Using GPAW with PBEsol, we calculated the distance to the site's neighbours and change in volume per atom of 16 point defects in crystals that contain yttrium. The table summarizes the values.

```json
[
  {"crystal": "Y", "crystal structure": "hcp", "defect": "La-doped, cell of 36 atoms", "mean distance to neighbours (Å)": 3.56, "change in volume (%)": 0.358},
  {"crystal": "Y5Si3", "crystal structure": "P6_3/mcm", "defect": "In-doped, cell of 32 atoms", "mean distance to neighbours (Å)": 3.23, "change in volume (%)": 1.467},
  {"crystal": "YRh2", "crystal structure": "cubic Laves", "defect": "25% La", "mean distance to neighbours (Å)": 3.16, "change in volume (%)": 1.660},
  {"crystal": "YScGaAu", "crystal structure": "P-43m", "defect": "La-doped, cell of 32 atoms", "mean distance to neighbours (Å)": 3.11, "change in volume (%)": 1.149},
  {"crystal": "YAl3", "crystal structure": "Cu3Au type", "defect": "12.5% Ca", "mean distance to neighbours (Å)": 2.99, "change in volume (%)": 0.346},
  {"crystal": "YCuAsP", "crystal structure": "P4/nmm", "defect": "25% Pb", "mean distance to neighbours (Å)": 2.92, "change in volume (%)": 3.776},
  {"crystal": "YPtBi", "crystal structure": "R3m", "defect": "25% Zn, −1.5% biaxial strain in the (111) plane", "mean distance to neighbours (Å)": 2.90, "change in volume (%)": 2.028},
  {"crystal": "YTiSi", "crystal structure": "P4/nmm", "defect": "25% Al", "mean distance to neighbours (Å)": 2.88, "change in volume (%)": 2.179},
  {"crystal": "YS", "crystal structure": "rock salt", "defect": "Cl-doped, cell of 32 atoms", "mean distance to neighbours (Å)": 2.84, "change in volume (%)": 0.134},
  {"crystal": "Y2ZnSe4", "crystal structure": "spinel", "defect": "12.5% Zr", "mean distance to neighbours (Å)": 2.71, "change in volume (%)": -1.586},
  {"crystal": "YP", "crystal structure": "rock salt", "defect": "12.5% Zr", "mean distance to neighbours (Å)": 2.70, "change in volume (%)": -2.951},
  {"crystal": "YInN2", "crystal structure": "R-3m", "defect": "S-doped, cell of 28 atoms", "mean distance to neighbours (Å)": 2.59, "change in volume (%)": 3.819},
  {"crystal": "YNbB4", "crystal structure": "Pmmm", "defect": "Hf-doped, cell of 24 atoms", "mean distance to neighbours (Å)": 2.53, "change in volume (%)": 1.192},
  {"crystal": "Y3Sc4N7", "crystal structure": "C2/m", "defect": "7.14% O", "mean distance to neighbours (Å)": 2.35, "change in volume (%)": -0.493},
  {"crystal": "YAlO3", "crystal structure": "R-3c", "defect": "25% Cd", "mean distance to neighbours (Å)": 2.19, "change in volume (%)": 11.512},
  {"crystal": "Y3Al2InN6", "crystal structure": "P31m", "defect": "16.7% O", "mean distance to neighbours (Å)": 2.19, "change in volume (%)": -0.123}
]
```

The change in volume per atom does not follow the distance to the site's neighbours in any clear way across this set.